We calculated the elastic constant C11, Debye temperature and density of 8 crystals that contain palladium with PBEsol in the unnamed plane-wave code. The results are collected in the table below.

```json
[
  {"crystal": "InAuPd2", "structure": "P-3m1", "C11 (GPa)": 153.9, "elastic Debye temperature (K)": 207.65, "density (g/cm³)": 13.0},
  {"crystal": "NbPdSi", "structure": "P-62m", "C11 (GPa)": 343.9, "elastic Debye temperature (K)": 473.90, "density (g/cm³)": 8.5},
  {"crystal": "Zr3Al3PdIr2", "structure": "P-62m", "C11 (GPa)": 256.9, "elastic Debye temperature (K)": 319.48, "density (g/cm³)": 9.1},
  {"crystal": "KPdF3", "structure": "cubic perovskite", "C11 (GPa)": 134.3, "elastic Debye temperature (K)": 289.17, "density (g/cm³)": 4.5},
  {"crystal": "PdSb3", "structure": "Im-3", "C11 (GPa)": 132.9, "elastic Debye temperature (K)": 216.73, "density (g/cm³)": 7.5},
  {"crystal": "Pd4W", "structure": "I4/m", "C11 (GPa)": 346.1, "elastic Debye temperature (K)": 358.20, "density (g/cm³)": 13.9},
  {"crystal": "MgPd2Pt5", "structure": "I4/mmm", "C11 (GPa)": 310.1, "elastic Debye temperature (K)": 312.92, "density (g/cm³)": 17.0},
  {"crystal": "CrPd4", "structure": "I4/m", "C11 (GPa)": 258.6, "elastic Debye temperature (K)": 328.85, "density (g/cm³)": 11.1}
]
```

The Debye temperature is highest for NbPdSi, at 473.90 K, and lowest for InAuPd2, at 207.65 K. The elastic constant C11 and the Debye temperature tend to rise together: a higher elastic constant C11 usually goes with a higher Debye temperature. InAuPd2 and KPdF3 do not follow this tendency. InAuPd2 has the higher elastic constant C11 (153.9 GPa against 134.3 GPa), but its Debye temperature is lower (207.65 K against 289.17 K). Although NbPdSi and Pd4W are almost equal in elastic constant C11 (343.9 GPa, 346.1 GPa), they differ clearly in Debye temperature (473.90 K, 358.20 K).